# Data on band gaps for crystals of space group C2/m

Using Quantum ESPRESSO with LDA, we calculated the band gaps of 8 crystals of space group C2/m, and the results are collected in the table. Structures used here were relaxed beforehand with r2SCAN. The mean atomic mass needs no calculation beyond the formula itself.

```
crystal        band gap (eV)  mean atomic mass (u)
Al3In5N8                1.10                    48
HfTi3O8                 1.89                    38
Y2Sc3N5                 0.00                    38
La2Sc8AlInN12           0.54                    39
Zr4Hf3N7                0.00                    71
Na3In2CoO6              1.23                    38
KCO2                    3.32                    21
TaW2Si6                 0.00                    80
```

- Averaged over the 3 crystals that contain oxygen, the band gap is 2.15 eV. For the rest, it is 0.33 eV.
- Sorting by mean atomic mass shows a tendency: the higher the mean atomic mass, the smaller the band gap, with some departures.
- Al3In5N8 and Y2Sc3N5 run against this tendency: Al3In5N8 has the higher mean atomic mass of the two (48 u against 38 u), yet its band gap is larger (1.10 eV against 0.00 eV).

Measured band gaps are usually larger than those calculated with LDA.